**Minimum direct gap, mean nearest-neighbour distance and effective hole mass of crystals of space group R-3c**

We calculated the minimum direct gap, mean nearest-neighbour distance and effective hole mass of 11 crystals of space group R-3c. The method was r2SCAN. The calculations ran in VASP 6.6.1. Unlike the other values, the mean atomic mass is fixed by the formula.

| crystal | minimum direct gap (eV) | mean nearest-neighbour distance (Å) | mean atomic mass (u) | hole mass (mₑ) |
|---|---|---|---|---|
| Lu2S3 | 3.2 | 2.651 | 89.2 | 0.553 |
| LaCrS3 | 0.8 | 2.488 | 57.4 | 0.294 |
| Ba4PdO6 | 1.6 | 2.309 | 68.3 | 1.380 |
| LaYO3 | 4.9 | 2.259 | 55.2 | 0.988 |
| LuYO3 | 3.7 | 2.167 | 62.4 | 0.916 |
| YAlO3 | 5.7 | 1.959 | 32.8 | 0.970 |
| AlInO3 | 2.8 | 1.941 | 38.0 | 4.516 |
| AlGaO3 | 3.7 | 1.843 | 28.9 | 0.856 |
| ZnSiO3 | 3.5 | 1.688 | 28.3 | 1.674 |
| SrCO3 | 5.5 | 1.538 | 29.5 | 2.679 |
| ScBO3 | 4.8 | 1.530 | 20.8 | 1.744 |

AlInO3 has the largest effective hole mass, with 4.516 mₑ. LaCrS3 has the smallest, with 0.294 mₑ. The effective hole mass and the mean nearest-neighbour distance tend to move in opposite directions. There may be exceptions. An exception is Ba4PdO6. Its effective hole mass of 1.380 mₑ is larger than the 0.856 mₑ of AlGaO3. Its mean nearest-neighbour distance of 2.309 Å is larger than the 1.843 Å of AlGaO3.